### Data set: bulk modulus, longitudinal speed of sound and effective electron mass of crystals that contain fluorine

For each of 13 crystals that contain fluorine, the file records the bulk modulus, longitudinal speed of sound and effective electron mass as calculated with r2SCAN using the unnamed plane-wave code.

| crystal | bulk modulus (GPa) | longitudinal speed of sound (km/s) | electron mass (mₑ) |
|---|---|---|---|
| MnNiF6 (R-3) | 40 | 4.779 | 4.178 |
| MnCoF6 (R-3) | 34 | 4.491 | 3.506 |
| MgMnF6 (Fm-3m) | 87 | 6.997 | 1.589 |
| ThCs2F6 (P-62m) | 45 | 3.451 | 1.228 |
| MnZnF6 (Fm-3m) | 99 | 6.521 | 0.986 |
| CaClF (P4/nmm) | 56 | 5.555 | 0.651 |
| BaCa3Cl4F4 (I4mm) | 49 | 4.743 | 0.637 |
| BaClF (P4/nmm) | 47 | 4.054 | 0.555 |
| SrCa2F6 (P-3m1) | 83 | 6.120 | 0.552 |
| Ba4I2BrClF4 (I4mm) | 29 | 3.152 | 0.522 |
| Ba2SrF6 (P-3m1) | 64 | 4.615 | 0.510 |
| CsRb3F4 (Pm-3m) | 29 | 3.350 | 0.466 |
| CsF (rock salt) | 26 | 2.939 | 0.417 |

The highest bulk modulus in the table belongs to MnZnF6 (99 GPa), and the lowest to CsF (26 GPa). As a rule, though not without exception, a higher bulk modulus is accompanied by a higher longitudinal speed of sound in this set. ThCs2F6 and MnCoF6 go against this tendency. The bulk modulus of ThCs2F6 is higher (45 GPa compared with 34 GPa), but its longitudinal speed of sound, at 3.451 km/s, is lower than the 4.491 km/s of MnCoF6. Taking only the 3 crystals that contain caesium, the mean bulk modulus comes to 33 GPa. The other crystals give a mean of 59 GPa.